### Computed effective electron mass, effective hole mass and isotopically pure lattice thermal conductivity at 300 K of crystals that contain gallium

This table collects calculated effective electron mass, effective hole mass and isotopically pure lattice thermal conductivity at 300 K for 11 crystals that contain gallium. The method throughout is r2SCAN, and the program is the unnamed code.

| crystal | structure | electron mass (mₑ) | hole mass (mₑ) | lattice thermal conductivity at 300 K, single isotopes (W/(m K)) |
|---|---|---|---|---|
| AlGaInAs3 | P3m1 | 0.060 | 0.138 | 21.52 |
| Al2Ga2SbAs3 | Amm2 | 0.089 | 0.173 | 30.05 |
| Al2GaSbAs2 | P3m1 | 0.077 | 0.190 | 30.15 |
| AlGa4Sb5 | R3m | 0.035 | 0.080 | 32.44 |
| AlGa4As5 | R3m | 0.066 | 0.144 | 35.00 |
| Al3Ga2InP6 | P3m1 | 0.314 | 0.394 | 37.66 |
| AlGa2InP4 | Amm2 | 0.206 | 0.271 | 37.92 |
| GaAlAs2 | P-4m2 | 0.112 | 0.197 | 45.51 |
| AlGaIn4N6 | P3m1 | 0.084 | 0.236 | 53.54 |
| Al3Ga2InN6 | P3m1 | 0.272 | 0.791 | 102.81 |
| ScGa5N6 | P3m1 | 0.212 | 0.587 | 103.06 |

The isotopically pure lattice thermal conductivity at 300 K ranges from 21.52 W/(m K) for AlGaInAs3 to 103.06 W/(m K) for ScGa5N6. Broadly, the effective hole mass follows the isotopically pure lattice thermal conductivity at 300 K: a higher isotopically pure lattice thermal conductivity at 300 K mostly goes with a larger effective hole mass. One exception is AlGa4Sb5. Its isotopically pure lattice thermal conductivity at 300 K is higher than that of Al2Ga2SbAs3 (32.44 W/(m K) against 30.05 W/(m K)), yet its effective hole mass is smaller (0.080 mₑ against 0.173 mₑ). Another case that does not follow the tendency involves AlGa4As5 and Al2GaSbAs2. With 35.00 W/(m K), the isotopically pure lattice thermal conductivity at 300 K of AlGa4As5 is higher than the 30.15 W/(m K) of Al2GaSbAs2, while the effective hole mass of AlGa4As5 is smaller, 0.144 mₑ against 0.190 mₑ. The 3 crystals that contain nitrogen have a mean isotopically pure lattice thermal conductivity at 300 K of 86.47 W/(m K). For the others the mean is 33.78 W/(m K).